# Summary of mean nearest-neighbour distance and density of states near the Fermi level for crystals that contain tantalum

This memo covers 11 crystals that contain tantalum. Their mean nearest-neighbour distance and density of states near the Fermi level were calculated with GPAW using revPBE, and the results are tabulated below.

```
crystal     structure  mean nearest-neighbour distance (Å)  DOS within 0.2 eV of the Fermi level (states/eV per atom)
TaC         rock salt                               2.2466                                                       0.33
TaGe      zinc blende                               2.5503                                                       0.86
TaC       zinc blende                               2.1010                                                       0.37
TaW3            Fm-3m                               2.7887                                                       0.40
TaAl2        fluorite                               2.7297                                                       1.08
Ta4Ge3           C2/m                               2.6320                                                       0.66
Ta2Nb           P-3m1                               2.8612                                                       1.36
TiTa2VC2         P3m1                               2.1447                                                       0.66
TaGe         P6_3/mmc                               2.5707                                                       0.86
TaMo3           Pm-3n                               2.6386                                                       0.90
Ta2NbVC2         P3m1                               2.1586                                                       0.36
```

A larger mean nearest-neighbour distance tends to go with a higher density of states near the Fermi level, although not in every case. Compare TaW3 with TaGe (zinc blende): mean nearest-neighbour distance 2.7887 Å against 2.5503 Å, density of states near the Fermi level 0.40 states/eV per atom against 0.86 states/eV per atom. Here the larger mean nearest-neighbour distance comes with a lower density of states near the Fermi level, contrary to the tendency. At the top of the range for mean nearest-neighbour distance is Ta2Nb, with 2.8612 Å. At the bottom is TaC (zinc blende), with 2.1010 Å.